Listed below are 10 crystals of space group P-6m2 that contain nitrogen together with their mean nearest-neighbour distance, elastic constant C13 and elastic constant C12. Each value comes from a calculation with LDA in CP2K.

```
crystal   mean nearest-neighbour distance (Å)  C13 (GPa)  C12 (GPa)
ZnGeN2                                  1.849         -3        551
GaN                                     1.841         27        249
AlB3P2N2                                1.747         -5        212
AlBSbN                                  1.982          8        125
GaB3P2N2                                1.763          4        272
YAlN2                                   2.136         89        180
B4PN3                                   1.559          0        208
ZrMoN2                                  2.170        243        219
BN                                      1.438          0        208
AlBAsN                                  1.860          6        139
```

The mean nearest-neighbour distance ranges from 1.438 Å for BN to 2.170 Å for ZrMoN2. In most cases, a higher elastic constant C13 goes together with a larger mean nearest-neighbour distance. Comparing GaN with AlBAsN shows an exception. The elastic constant C13 of GaN is higher (27 GPa against 6 GPa), while its mean nearest-neighbour distance is smaller (1.841 Å against 1.860 Å).